# Calculated volume per atom, density and effective electron mass for crystals of two elements

We calculate the volume per atom, density and effective electron mass of 9 crystals of two elements with optB88-vdW, running CP2K 2026.2, and collect the results in this table. We derive the mean atomic mass from the chemical formula, not from the calculations.

```json
[
  {"crystal": "GeO2", "structure": "Fd-3m", "mean atomic mass (u)": 34.9, "volume per atom (Å³)": 21.36, "density (g/cm³)": 2.7, "electron mass (mₑ)": 0.323},
  {"crystal": "HgF2", "structure": "fluorite", "mean atomic mass (u)": 79.5, "volume per atom (Å³)": 14.86, "density (g/cm³)": 8.9, "electron mass (mₑ)": 0.274},
  {"crystal": "Ag3P", "structure": "ReO3 type", "mean atomic mass (u)": 88.6, "volume per atom (Å³)": 28.57, "density (g/cm³)": 5.2, "electron mass (mₑ)": 0.314},
  {"crystal": "TiO2", "structure": "P2_1/c", "mean atomic mass (u)": 26.6, "volume per atom (Å³)": 9.80, "density (g/cm³)": 4.5, "electron mass (mₑ)": 1.996},
  {"crystal": "GeO2", "structure": "P6_222", "mean atomic mass (u)": 34.9, "volume per atom (Å³)": 16.63, "density (g/cm³)": 3.5, "electron mass (mₑ)": 0.382},
  {"crystal": "Rb2S", "structure": "antifluorite", "mean atomic mass (u)": 67.7, "volume per atom (Å³)": 38.84, "density (g/cm³)": 2.9, "electron mass (mₑ)": 0.323},
  {"crystal": "MoSe2", "structure": "R3m", "mean atomic mass (u)": 84.6, "volume per atom (Å³)": 21.53, "density (g/cm³)": 6.5, "electron mass (mₑ)": 0.675},
  {"crystal": "Lu2S3", "structure": "R-3c", "mean atomic mass (u)": 89.2, "volume per atom (Å³)": 23.57, "density (g/cm³)": 6.3, "electron mass (mₑ)": 0.875},
  {"crystal": "CsBr", "structure": "CsCl type", "mean atomic mass (u)": 106.4, "volume per atom (Å³)": 40.34, "density (g/cm³)": 4.4, "electron mass (mₑ)": 0.304}
]
```

As a rule, though not without exceptions, the mean atomic mass is higher where the volume per atom is larger. Compare GeO2 (Fd-3m) with HgF2: GeO2 (Fd-3m) has a larger volume per atom (21.36 Å³ against 14.86 Å³), and still its mean atomic mass is lower (34.9 u against 79.5 u).